Computed longitudinal speed of sound and elastic constant C44 for crystals that contain aluminium

The table below lists the longitudinal speed of sound and elastic constant C44 of 12 crystals that contain aluminium, all calculated with PET-OMat-S in UPET.

| crystal | structure | longitudinal speed of sound (km/s) | C44 (GPa) |
|---|---|---|---|
| AlAgTe2 | P-3m1 | 3.1 | 2 |
| Sc5AlN6 | P31m | 8.5 | 125 |
| AlGa6Sb4As3 | R3m | 4.2 | 27 |
| AlMo3 | Pm-3n | 6.3 | 95 |
| Al5Sb3As2 | I-4m2 | 5.0 | 41 |
| Al4Co4NiRu | P4/mmm | 6.6 | 130 |
| AlRu2Mo3 | P4/mmm | 6.0 | 145 |
| Sc2AlGaO6 | R3 | 8.3 | 90 |
| Al4CoCu3 | P3m1 | 5.4 | 34 |
| Al3Co3CuPt | P4mm | 5.6 | 124 |
| Al2Au | CdI2 type | 4.3 | 59 |
| Zn2AlCuSe4 | I-42m | 4.5 | 39 |

Among the entries, Sc5AlN6 has the highest longitudinal speed of sound at 8.5 km/s, while AlAgTe2 has the lowest, at 3.1 km/s. The elastic constant C44 and the longitudinal speed of sound tend to rise together: where the elastic constant C44 is higher, the longitudinal speed of sound is mostly higher too. The tendency does not hold for every pair. AlRu2Mo3 has the higher elastic constant C44 (145 GPa against 90 GPa for Sc2AlGaO6), yet its longitudinal speed of sound of 6.0 km/s is lower than that of Sc2AlGaO6, at 8.3 km/s. Another case of this kind is found in Al2Au and Al4CoCu3. At 59 GPa, the elastic constant C44 of Al2Au is higher than the 34 GPa of Al4CoCu3, but the longitudinal speed of sound of Al2Au, 4.3 km/s, is lower than the 5.4 km/s of Al4CoCu3. Similar elastic constants C44, 125 GPa for Sc5AlN6 and 124 GPa for Al3Co3CuPt, go here with distinctly different longitudinal speeds of sound, 8.5 km/s and 5.6 km/s.